# Calculated electron affinity and ionisation energy of films with (010) faces

This table summarizes electron affinity and ionisation energy of 13 films with (010) faces, as computed at the LAK level with VASP. Geometry relaxation had been carried out with r2SCAN before these calculations.

| crystal | crystal structure | film | electron affinity (eV) | ionisation energy (eV) |
|---|---|---|---|---|
| Sc4AlN5(010) | Immm | 8.9 Å | 2.899 | 3.9 |
| Si2Ge3Sn(010) | Imm2 | 6.1 Å, H-capped | 2.971 | 4.4 |
| GaIn2Sb3(010) | Imm2 | 20.3 Å | 4.002 | 4.6 |
| RuSb2(010) | Pnnm | 13.3 Å | 4.672 | 4.7 |
| AlGa2Sb2As(010) | Imm2 | 8.6 Å | 3.797 | 4.8 |
| Al2GaSb3(010) | Imm2 | 13.1 Å | 3.934 | 4.9 |
| Al5SbAs2P2(010) | Imm2 | 6.0 Å | 4.894 | 5.0 |
| OsP2(010) | Pnnm | 8.8 Å | 5.078 | 5.5 |
| Cd3Te2Se(010) | Imm2 | 20.2 Å | 4.101 | 5.6 |
| PbF2(010) | Pnma | 5.8 Å | 1.465 | 6.3 |
| MgZn2O3(010) | Imm2 | 19.4 Å | 4.169 | 6.4 |
| NaNO2(010) | Imm2 | 10.8 Å | 4.268 | 6.7 |
| LiBO2(010) | P2_1/c | 8.7 Å | 0.899 | 6.8 |

The highest ionisation energy in the table belongs to LiBO2(010) (6.8 eV), the lowest to Sc4AlN5(010) (3.9 eV). We see no systematic dependence of ionisation energy on electron affinity here.